Calculated distance to the site's neighbours and change in volume per atom of zinc-doped crystals

The table lists the distance to the site's neighbours and change in volume per atom of 9 zinc-doped crystals, as calculated with PBEsol in VASP.

| crystal | crystal structure | defect | mean distance to neighbours (Å) | change in volume (%) |
|---|---|---|---|---|
| NaAuTe | P6_3/mmc | Zn-doped, cell of 24 atoms | 2.6942 | -1.90 |
| HgTe | zinc blende | Zn-doped, cell of 32 atoms | 2.6556 | -1.32 |
| Ga2In3Sb5 | Cm | Zn-doped, cell of 30 atoms | 2.6271 | -0.69 |
| AlSb | zinc blende | Zn-doped, cell of 32 atoms | 2.6152 | -0.50 |
| AlGa3Sb4 | R3m | Zn-doped, cell of 32 atoms | 2.5983 | -0.58 |
| InAs | zinc blende | Zn-doped, cell of 32 atoms | 2.4613 | -1.68 |
| YScGaN3 | P3m1 | Zn-doped, cell of 24 atoms | 2.2512 | 0.47 |
| GaAlN2 | P3m1 | Zn-doped, cell of 36 atoms | 2.0002 | 0.25 |
| BN | wurtzite | Zn-doped, cell of 48 atoms | 1.8327 | 3.33 |

Crystals with a larger change in volume per atom mostly have a smaller distance to the site's neighbours. Not all crystals follow this pattern. For Zn-doped Ga2In3Sb5, the change in volume per atom is -0.69 % and thus larger than the -1.68 % of Zn-doped InAs, while the distance to the site's neighbours of Zn-doped Ga2In3Sb5 (2.6271 Å) is larger than that of Zn-doped InAs (2.4613 Å). The distance to the site's neighbours is largest for Zn-doped NaAuTe and smallest for Zn-doped BN, with values of 2.6942 Å and 1.8327 Å respectively. The 3 crystals that contain nitrogen have a mean distance to the site's neighbours of 2.0280 Å, against 2.6086 Å for the remaining crystals.